### Ionisation energy, electron affinity and band gap for films that contain zinc

This table lists ionisation energy, electron affinity and band gap for 6 films that contain zinc. All values were calculated with HSEsol in the unnamed code. The input structures had been relaxed with HSE06.

```
crystal	crystal structure	film	ionisation energy (eV)	electron affinity (eV)	band gap (eV)
MgZn2N2(10-11)	P-3m1	5.1 Å	4.3	3.1	1.17
MgZn2Hg2Te5(100)	I-4m2	6.7 Å	5.5	3.8	1.65
Zn2GeSnAs4(100)	I-4	14.4 Å	5.4	4.5	0.85
Zn4CdTeSe4(100)	Imm2	8.2 Å	6.0	3.7	2.36
Zn4CdTe4Se(100)	Imm2	4.3 Å	6.1	3.0	3.09
ZnGeO3(10-11)	R-3	12.4 Å	8.2	4.7	3.54
```

Where the ionisation energy is higher, the band gap is usually larger too. Compare Zn2GeSnAs4(100) with MgZn2N2(10-11). The ionisation energy of Zn2GeSnAs4(100), 5.4 eV, is higher than the 4.3 eV of MgZn2N2(10-11). The band gap of Zn2GeSnAs4(100), 0.85 eV, is smaller than the 1.17 eV of MgZn2N2(10-11). This goes against the tendency. The band gap ranges from 0.85 eV for Zn2GeSnAs4(100) to 3.54 eV for ZnGeO3(10-11).